### Maximum zone-centre phonon frequency without LO shift and mean nearest-neighbour distance of crystals of space group Im-3m

For 11 crystals of space group Im-3m, the maximum zone-centre phonon frequency without LO shift and mean nearest-neighbour distance were calculated with PET-OMat-S, using UPET, and are listed in the table.

| crystal | max. phonon at Γ, no LO shift (cm⁻¹) | mean nearest-neighbour distance (Å) |
|---|---|---|
| Zn4Ni | 290.98 | 2.40 |
| MnFe4Co3 | 314.03 | 2.45 |
| Fe4Co3Pt | 290.06 | 2.52 |
| Ti4Pd7Ge6 | 238.88 | 2.62 |
| CoRu7 | 209.40 | 2.63 |
| Ag4Pt | 219.30 | 2.65 |
| V3Mo5 | 286.99 | 2.68 |
| CoW7 | 221.26 | 2.73 |
| TeS3 | 223.41 | 2.76 |
| Cd7Pd3 | 180.70 | 2.80 |
| Y3ScAu4 | 157.60 | 3.08 |

As a rule, the mean nearest-neighbour distance is smaller where the maximum zone-centre phonon frequency without LO shift is higher, though the trend is not strict. Compare TeS3 with CoRu7: the maximum zone-centre phonon frequency without LO shift is 223.41 cm⁻¹ for TeS3 and 209.40 cm⁻¹ for CoRu7, so TeS3 has the higher maximum zone-centre phonon frequency without LO shift. Its mean nearest-neighbour distance, however, is larger, 2.76 Å against 2.63 Å.